# Effective electron mass and effective hole mass of crystals of space group P3m1

Here are 8 crystals of space group P3m1. Their effective electron mass and effective hole mass were calculated with r2SCAN+rVV10 in VASP. The structures were relaxed with r2SCAN+D3(BJ) beforehand. Mean atomic mass comes straight from the formula, not from the calculations.

| crystal | electron mass (mₑ) | mean atomic mass (u) | hole mass (mₑ) |
|---|---|---|---|
| WMo3Se4S4 | 0.586 | 76.3 | 0.94 |
| Sn4TeS7 | 0.434 | 68.9 | 0.51 |
| Al3Ga5Se8 | 0.561 | 66.3 | 0.41 |
| Ga4Se3S | 0.227 | 68.5 | 0.35 |
| ZrSnSeS3 | 0.566 | 64.2 | 0.34 |
| Ga7InSe8 | 0.138 | 77.2 | 0.31 |
| GaIn3Se3S | 0.133 | 85.4 | 0.27 |
| AlB3PN3 | 0.387 | 16.6 | 0.25 |

The effective electron mass and the effective hole mass tend to move together: larger effective electron mass, larger effective hole mass. An exception: ZrSnSeS3 has a larger effective electron mass than Sn4TeS7 (0.566 mₑ, 0.434 mₑ), and still its effective hole mass is smaller (0.34 mₑ, 0.51 mₑ). AlB3PN3 is likewise an exception. Compared with Ga7InSe8, it has the larger effective electron mass (0.387 mₑ against 0.138 mₑ), while its effective hole mass (0.25 mₑ) is smaller than that of Ga7InSe8 (0.31 mₑ). At 0.586 mₑ, the effective electron mass of WMo3Se4S4 is the largest here. The effective electron mass of GaIn3Se3S, 0.133 mₑ, is the smallest. Mean effective electron mass: 0.265 mₑ for the 4 crystals that contain gallium, 0.493 mₑ for the others.